I calculated the elastic constant C44 and transverse speed of sound of 14 crystals that contain phosphorus with PET-OMat-S+D3(BJ), using UPET, and the values are collected below.

```
crystal,C44 (GPa),transverse speed of sound (km/s)
In3As2P (P6_3mc),22.28,2.2
Al2GaSbP2 (P3m1),27.74,3.0
MgCdPb2P4 (I-4),29.99,2.0
Al3In2AsP4 (R3m),32.65,3.1
GaIn2As2P (I-4m2),38.61,2.3
In2BAs2P (I-4m2),40.30,2.5
InBAsP (R3m),40.94,3.0
AlGa7As6P2 (R3),46.06,3.0
Al4As3P (P-43m),53.75,3.5
Al6GaP7 (I-4m2),62.34,4.3
LuNiP (half-Heusler),66.44,2.9
Al2GaP2N (I-4m2),75.41,4.2
ZrTiCo2P2 (P-4m2),99.33,4.1
B4Sb2AsP (I-42m),120.09,4.3
```

As a tendency, I see a higher elastic constant C44 in the crystals whose transverse speed of sound is higher. An exception to this tendency: Al3In2AsP4 has a transverse speed of sound of 3.1 km/s, above the 2.9 km/s of LuNiP, but its elastic constant C44 (32.65 GPa) is lower than that of LuNiP (66.44 GPa). I find a further exception in GaIn2As2P and Al2GaSbP2. For GaIn2As2P I get a transverse speed of sound of 2.3 km/s and an elastic constant C44 of 38.61 GPa, whereas Al2GaSbP2, with the higher transverse speed of sound of 3.0 km/s, has an elastic constant C44 of 27.74 GPa, which is lower.